Results for crystals of space group I-42d that contain sulfur: elastic constant C12, lattice parameter c and longitudinal speed of sound

Below are elastic constant C12, lattice parameter c and longitudinal speed of sound for 8 crystals of space group I-42d that contain sulfur. These are calculated values, obtained with r2SCAN in GPAW 26.7.0.

```
crystal,C12 (GPa),c (Å),longitudinal speed of sound (km/s)
InAgS2,54.1,11.3151,4.019
SnS2,1.6,9.9459,2.711
GeS2,-0.5,9.0282,3.830
Ga2GeS,53.7,11.3546,5.082
GaCuS2,69.4,10.5506,5.611
AgGaS2,62.0,10.4290,4.531
TlAgS2,50.4,11.6798,3.421
NaGaS2,30.5,9.1029,4.402
```

Where the longitudinal speed of sound is higher, the elastic constant C12 is mostly higher too. The tendency does not hold for GeS2 and SnS2. Here GeS2 has the higher longitudinal speed of sound, 3.830 km/s against 2.711 km/s, but a lower elastic constant C12, -0.5 GPa against 1.6 GPa. The mean longitudinal speed of sound is 4.906 km/s for crystals that contain gallium, of which there are 4. For the rest it is 3.495 km/s. The longitudinal speed of sound ranges from 2.711 km/s for SnS2 to 5.611 km/s for GaCuS2.